## Calculated mean nearest-neighbour distance and surface energy of films that contain ruthenium

The following table holds calculated values. It gives the mean nearest-neighbour distance and surface energy for 14 films that contain ruthenium. The calculations used MACE-MPA-0 in MACE.

<table>
<tr><th>crystal</th><th>crystal structure</th><th>film</th><th>mean nearest-neighbour distance (Å)</th><th>surface energy (J/m²)</th></tr>
<tr><td>RuAsN(100)</td><td>Pmn2_1</td><td>8.5 Å</td><td>1.9466</td><td>0.55</td></tr>
<tr><td>RuAsP(100)</td><td>Pmn2_1</td><td>4.4 Å</td><td>2.3161</td><td>1.36</td></tr>
<tr><td>LiCrRu2(110)</td><td>Heusler</td><td>8.2 Å</td><td>2.4560</td><td>1.78</td></tr>
<tr><td>Al2CoCuRu2(100)</td><td>Cmmm</td><td>6.2 Å</td><td>2.5006</td><td>2.20</td></tr>
<tr><td>Al2CuRu(110)</td><td>Cmme</td><td>8.6 Å</td><td>2.5212</td><td>1.59</td></tr>
<tr><td>FeRu(110)</td><td>CsCl type</td><td>8.4 Å</td><td>2.5466</td><td>2.17</td></tr>
<tr><td>Al2Ru(110)</td><td>I4/mmm</td><td>17.8 Å</td><td>2.5668</td><td>1.42</td></tr>
<tr><td>NbAlRu2(110)</td><td>P4/mmm</td><td>4.4 Å</td><td>2.5704</td><td>2.06</td></tr>
<tr><td>Al3Ru4Mo(100)</td><td>I4/mmm</td><td>8.5 Å</td><td>2.5722</td><td>2.39</td></tr>
<tr><td>IrRu2(100)</td><td>Immm</td><td>9.5 Å</td><td>2.6197</td><td>2.97</td></tr>
<tr><td>PtRu3(100)</td><td>Imm2</td><td>8.1 Å</td><td>2.6252</td><td>2.78</td></tr>
<tr><td>TaRu(11-20)</td><td>R-3m</td><td>4.4 Å</td><td>2.6343</td><td>2.26</td></tr>
<tr><td>GaRu3(100)</td><td>I4/mmm</td><td>5.6 Å</td><td>2.6572</td><td>2.21</td></tr>
<tr><td>NbRu3(111)</td><td>Cu3Au type</td><td>11.2 Å</td><td>2.6918</td><td>2.25</td></tr>
</table>

Where the surface energy is higher, the mean nearest-neighbour distance is usually larger too. Compare IrRu2(100) with NbRu3(111). The surface energy is higher for IrRu2(100) (2.97 J/m² against 2.25 J/m²). The mean nearest-neighbour distance is smaller for IrRu2(100) (2.6197 Å against 2.6918 Å). This runs against the tendency. Among these crystals, the mean nearest-neighbour distance is largest for NbRu3(111) (2.6918 Å). It is smallest for RuAsN(100) (1.9466 Å).